This table gathers calculated values of the distance to the site's neighbours and maximum atomic spin moment for 6 point defects in crystals that contain oxygen. All of them come from AM05 calculations run in SIESTA.

```
crystal   crystal structure                                                             defect  mean distance to neighbours (Å)  max. spin moment of an atom (μB)
ZnO             zinc blende                                         Pt-doped, cell of 32 atoms                            2.162                               1.2
Li3CrO4              Pmn2_1                                                            12.5% F                            1.918                               1.7
Ba3Nb2O8               R-3m                                         Hf-doped, cell of 26 atoms                            1.933                               0.3
RhBO3                  R-3c                                         Ru-doped, cell of 40 atoms                            2.017                               0.7
SiO2                  I-4m2                                                             10% Bi                            2.144                               0.3
HfO2               P4_2/nmc  Nb-doped, −2% biaxial strain in the (001) plane, cell of 24 atoms                            2.003                               0.7
```

In this table, maximum atomic spin moment and distance to the site's neighbours show no clear relation to each other.